**Computed band gap and volume per atom for crystals that contain zinc**

Using r2SCAN as implemented in the unnamed plane-wave code, we obtain the band gap and volume per atom of 7 crystals that contain zinc, shown in the table.

\begin{tabular}{lrr}
\hline
crystal & band gap (eV) & volume per atom (Å³) \\
\hline
ZnF2 (P4\_2/mnm) & 4.3 & 11.53 \\
Ti12Zn2TlSn (P-6m2) & 0.0 & 17.14 \\
ZnAgF3 (cubic perovskite) & 2.0 & 12.65 \\
Zn6Se5S (R3) & 2.0 & 22.20 \\
SrZn2O3 (Cmmm) & 0.8 & 13.89 \\
Zn5Hg2Te6Se (Imm2) & 0.8 & 29.41 \\
Sc3ZnGaCdO8 (R3m) & 3.3 & 12.06 \\
\hline
\end{tabular}

The data show a broad trend in which the band gap is smaller where the volume per atom is larger. Compared with SrZn2O3, Zn6Se5S has a larger volume per atom (22.20 Å³ against 13.89 Å³) but a larger band gap (2.0 eV against 0.8 eV), contrary to the trend.